### Crystals of 5 elements and their calculated elastic constant C11, mean nearest-neighbour distance, formation energy and bulk modulus

The elastic constant C11, mean nearest-neighbour distance, formation energy and bulk modulus given below for 13 crystals of 5 elements come from calculations with PET-MAD-S 1.6 in UPET.

| crystal | structure | C11 (GPa) | mean nearest-neighbour distance (Å) | formation energy (eV/atom) | bulk modulus (GPa) |
|---|---|---|---|---|---|
| Al4In4SbAs3P4 | R3m | 114 | 2.448 | -0.457 | 63.81 |
| ScAlIn4As5N | P3m1 | 94 | 2.446 | -0.427 | 65.39 |
| ZnCdHg4Te4S2 | P3m1 | 59 | 2.675 | -0.322 | 44.09 |
| NbSiGe2Sn2C2 | P3m1 | 137 | 2.157 | 0.499 | 91.61 |
| Ga4In2Sb4AsP | P3m1 | 98 | 2.562 | -0.286 | 52.39 |
| ZnCdSnPbAs4 | I-4 | 75 | 2.545 | -0.149 | 54.15 |
| NaSc2AgTe2Se2 | P4/mmm | 121 | 2.881 | -1.187 | 65.92 |
| Ga2In2SbAsP2 | P3m1 | 96 | 2.496 | -0.292 | 58.48 |
| NaSc2AgTe3Se | P4/mmm | 108 | 2.919 | -1.098 | 62.14 |
| Ge8Sn4Te8SeS3 | P3m1 | 76 | 2.789 | -0.158 | 28.59 |
| Cd2Hg6Te6SeS | R3m | 62 | 2.721 | -0.307 | 40.98 |
| GaInB2Sb2P2 | P3m1 | 160 | 2.171 | -0.027 | 82.39 |
| Al2GaInBP5 | R3m | 146 | 2.273 | -0.364 | 84.72 |

The bulk modulus tends to follow the elastic constant C11, being higher for most crystals whose elastic constant C11 is higher. A counterexample is Ga4In2Sb4AsP, whose elastic constant C11 (98 GPa) is higher than that of ScAlIn4As5N (94 GPa) but whose bulk modulus (52.39 GPa) is lower than the value for ScAlIn4As5N (65.39 GPa). ZnCdSnPbAs4 and Ge8Sn4Te8SeS3 have nearly the same elastic constant C11 (75 GPa and 76 GPa), yet their bulk modulus differs clearly, 54.15 GPa against 28.59 GPa.

Calculations of this kind do not show whether all of these crystals can be made, and some of them exist only on paper.